Surface energy, density of states near the Fermi level and work function, calculated for films with (110) faces

For each of 7 films with (110) faces, the table gives the surface energy, density of states near the Fermi level and work function as calculated with PBEsol in ABINIT.

| crystal | crystal structure | film | surface energy (J/m²) | DOS within 0.2 eV of the Fermi level (states/eV per atom) | work function (eV) |
|---|---|---|---|---|---|
| TiAlRu2(110) | Heusler | 8.5 Å | 2.6 | 0.69 | 4.697 |
| W(110) | bcc | 4.5 Å | 3.4 | 0.97 | 4.647 |
| ZnNi(110) | P4/mmm | 7.5 Å | 2.0 | 0.50 | 4.606 |
| LiMgPtSn(110) | F-43m | 9.1 Å | 1.0 | 0.33 | 3.675 |
| Ti(110) | fcc | 10.0 Å | 2.1 | 1.63 | 3.404 |
| Li(110) | bcc | 12.1 Å | 0.5 | 0.52 | 3.271 |
| Li2ScAg2(110) | C2/m | 10.4 Å | 1.0 | 0.56 | 2.784 |

Of all the entries, Ti(110) has the highest density of states near the Fermi level, at 1.63 states/eV per atom. The lowest density of states near the Fermi level, 0.33 states/eV per atom, is found for LiMgPtSn(110). Where the density of states near the Fermi level is higher, the surface energy is mostly higher too. For Li(110) and LiMgPtSn(110) the order is different: Li(110) has the higher density of states near the Fermi level (0.52 states/eV per atom versus 0.33 states/eV per atom), while its surface energy (0.5 J/m²) is lower than that of LiMgPtSn(110) (1.0 J/m²). Crystals that contain lithium (3 in the table) average 0.47 states/eV per atom in density of states near the Fermi level, and the rest 0.95 states/eV per atom.